Here we compare 11 crystals that contain silicon. For each one the table gives the elastic constant C33, elastic constant C44, volume per atom and Young's modulus. The values come from PET-OMAD-S calculations in UPET.

```
crystal,C33 (GPa),C44 (GPa),volume per atom (Å³),Young's modulus (GPa)
Cu2HgSiS4 (I-42m),98.5,36.5,18.74,74
SrMg4Si3 (P4/mmm),104.2,41.5,21.65,93
Si5Ge6Sn (P-4m2),107.5,45.9,22.30,98
BaZn2Si2 (I4/mmm),116.1,59.4,19.81,110
Si2Sn (P-3m1),125.0,29.3,24.06,84
HfSiSe (P4/nmm),148.2,85.7,17.61,185
NbAgSi2 (P4/nmm),197.3,72.8,15.29,175
TaAlSiC (R3m),316.3,77.4,13.01,215
SiSn2C5 (R3m),350.4,39.5,12.22,122
NbW3Si7Ge (I4mm),458.1,156.1,13.81,364
Si3Ge3N8 (R-3m),625.8,187.7,9.07,494
```

As a rule, a larger volume per atom comes with a lower elastic constant C33. The rule is a tendency, not a law. Cu2HgSiS4 has a volume per atom of 18.74 Å³ and an elastic constant C33 of 98.5 GPa. Si2Sn has a larger volume per atom, 24.06 Å³. Its elastic constant C33, 125.0 GPa, is nonetheless higher. This pair goes against the trend. The volume per atom ranges from 9.07 Å³ for Si3Ge3N8 to 24.06 Å³ for Si2Sn.